Below are 8 crystals of space group Fd-3m with their band gap and mean nearest-neighbour distance. All values are calculated, with optB88-vdW in CP2K.

<table>
<tr><th>crystal</th><th>band gap (eV)</th><th>mean nearest-neighbour distance (Å)</th></tr>
<tr><td>SiO2</td><td>6.18</td><td>1.6115</td></tr>
<tr><td>GeO2</td><td>2.50</td><td>1.7327</td></tr>
<tr><td>SnO2</td><td>1.29</td><td>1.9294</td></tr>
<tr><td>Hf3N4</td><td>1.06</td><td>2.1082</td></tr>
<tr><td>Ge3Sb4</td><td>0.00</td><td>2.7781</td></tr>
<tr><td>Ta</td><td>0.00</td><td>2.8670</td></tr>
<tr><td>Nb</td><td>0.00</td><td>2.8819</td></tr>
<tr><td>LiIn</td><td>0.00</td><td>2.9971</td></tr>
</table>

Crystals with a larger mean nearest-neighbour distance mostly have a smaller band gap.